Electron affinity and surface energy of films that contain rubidium from calculation

We calculated the electron affinity and surface energy of 15 films that contain rubidium with PBEsol, using VASP, and collect the results in the table below.

| crystal | crystal structure | film | electron affinity (eV) | surface energy (J/m²) |
|---|---|---|---|---|
| RbGdSe2(11-20) | R-3m | 6.3 Å | 3.159 | 0.64 |
| RbO(100) | Immm | 6.2 Å | 1.230 | 0.44 |
| RbLiSe(100) | P4/nmm | 6.8 Å | 2.174 | 0.39 |
| Rb5Sr2Bi3(100) | I4/mmm | 11.7 Å | 2.465 | 0.29 |
| RbAuS(100) | Cmcm | 6.6 Å | 2.437 | 0.18 |
| RbC2N3(100) | Pbcm | 8.6 Å | 1.762 | 0.17 |
| RbInBr4(010) | P2_1/c | 3.6 Å | 3.939 | 0.17 |
| RbTiPBr2(11-20) | P-6m2 | 6.3 Å | 3.253 | 0.15 |
| Rb2Se(111) | antifluorite | 18.4 Å | 1.303 | 0.15 |
| RbReO4(001) | I4_1/a | 16.2 Å | 3.320 | 0.14 |
| RbTlO(100) | P4/nmm | 5.1 Å | 2.357 | 0.13 |
| RbK2Cl3(110) | I4/mmm | 9.5 Å | 1.239 | 0.12 |
| Rb4HCl3(110) | P4/mmm | 9.7 Å | 0.939 | 0.11 |
| CsRbCl2(110) | P4/mmm | 6.7 Å | 1.141 | 0.10 |
| RbCuBr3(010) | Pbcn | 6.1 Å | 4.859 | 0.09 |

The surface energy ranges from 0.09 J/m² for RbCuBr3(010) to 0.64 J/m² for RbGdSe2(11-20). We find no evident connection between the electron affinity and the surface energy for this set of crystals. Separating the 3 crystals that contain selenium from the rest gives mean values of the surface energy of 0.39 J/m² and 0.17 J/m², respectively. Although the electron affinity is almost identical for RbO(100) (1.230 eV) and RbK2Cl3(110) (1.239 eV), the surface energy differs markedly, at 0.44 J/m² and 0.12 J/m², respectively.